### Films with (010) faces, with calculated ionisation energy, minimum direct gap and surface energy

Each row of the table is one of 6 films with (010) faces, and the columns give its ionisation energy, minimum direct gap and surface energy. The numbers were calculated in VASP with PBE.

```
crystal            crystal structure    film  ionisation energy (eV)  minimum direct gap (eV)  surface energy (J/m²)
LuSc2N3(010)                    Immm   4.6 Å                   3.135                      0.5                  1.113
Ga3AsP2(010)                    Imm2  11.8 Å                   5.111                      1.3                  0.738
Zn2Cd3S5(010)                     Cm   6.0 Å                   5.924                      1.9                  0.381
AlGaIn3Sb3N2(010)                 Cm   6.0 Å                   4.598                      0.2                  0.327
Al2GaP3(010)                    Imm2  17.5 Å                   5.534                      1.7                  0.923
SnPb2SeS2(010)                    Cm   8.5 Å                   4.466                      1.3                  0.193
```

- As a rule, the ionisation energy is higher where the minimum direct gap is larger. This is a tendency, not a strict law.
- LuSc2N3(010) and AlGaIn3Sb3N2(010) go against this tendency. LuSc2N3(010) has the larger minimum direct gap of the two (0.5 eV against 0.2 eV), yet its ionisation energy (3.135 eV) is lower than that of AlGaIn3Sb3N2(010) (4.598 eV).
- The minimum direct gap ranges from 0.2 eV for AlGaIn3Sb3N2(010) to 1.9 eV for Zn2Cd3S5(010).